Volume per atom and density in crystals that contain caesium

For 15 crystals that contain caesium, the table gives the volume per atom and density as calculated with CHGNet 0.3.0+D3(BJ) in the chgnet package.

```
crystal                    volume per atom (Å³)  density (g/cm³)
CsPbF3 (cubic perovskite)                 23.00              5.7
CsCdF3 (cubic perovskite)                 18.54              5.4
Cs2InAuBr6 (Fm-3m)                        33.46              5.2
Cs2InBiBr6 (Fm-3m)                        41.17              4.3
Cs2AgBiCl6 (Fm-3m)                        31.22              4.2
CsNaF2 (R-3m)                             19.31              4.2
Cs2InSbBr6 (Fm-3m)                        39.13              4.2
Cs4HBr2F (Cmmm)                           36.35              4.1
CsKMnF4 (I4mm)                            18.45              3.9
Cs2ScInBr6 (Fm-3m)                        38.62              3.9
Cs2ScAgCl6 (Fm-3m)                        28.49              3.7
Cs2ScAgCl6 (P4/mmm)                       29.07              3.6
Cs2NaInCl6 (Fm-3m)                        29.60              3.5
Cs2NaLaCl6 (Fm-3m)                        33.10              3.2
Cs2NaYCl6 (Fm-3m)                         30.81              3.2
```

We see no clear link between the volume per atom and the density here. The density follows from two numbers: the mean atomic mass and the volume per atom. Their ratio, in u per Å³, times 1.6605 gives the density in g/cm³. Cs2InAuBr6 and Cs2NaLaCl6 have nearly the same volume per atom, 33.46 Å³ and 33.10 Å³, yet their density differs clearly: 5.2 g/cm³ against 3.2 g/cm³. If we take the 6 crystals that contain chlorine, their density averages 3.6 g/cm³. The rest average 4.5 g/cm³.